## Worked example with crystals that contain selenium and their maximum atomic spin moments

For this exercise we took 9 crystals that contain selenium and calculated their maximum atomic spin moments with r2SCAN+rVV10, using VASP. The results are in the table. As a first step, done beforehand, the crystal structures had been relaxed with PBEsol. The mean atomic mass depended only on the formula, so it was not part of the calculated results.

```
crystal     structure  max. spin moment of an atom (μB)  mean atomic mass (u)
Mn3SeO6            R3                               4.5                    34
Ba3Fe2SeO5     P4/mmm                               3.9                    62
Li2FeP2Se6       P312                               3.4                    55
Al4FeHgSe8      F-43m                               3.4                    71
Sr2FeMoSe6      Fm-3m                               3.4                    80
BaFe2Se4         I4/m                               2.6                    81
Li2CoSe2        P-4m2                               2.4                    46
Ba2CuMoSe6       I4/m                               1.4                    91
Co3Sn2TeSe        R3m                               1.3                    89
```

The maximum atomic spin moment and the mean atomic mass tended to move in opposite directions. Crystals whose maximum atomic spin moment was larger mostly had a mean atomic mass that was lower. The trend breaks for Al4FeHgSe8 and Li2CoSe2. Although the maximum atomic spin moment of Al4FeHgSe8 is larger (3.4 μB, compared with 2.4 μB for Li2CoSe2), the mean atomic mass of Al4FeHgSe8 is higher (71 u, compared with 46 u). Looking down the maximum atomic spin moment column, we found the largest value for Mn3SeO6 (4.5 μB) and the smallest for Co3Sn2TeSe (1.3 μB).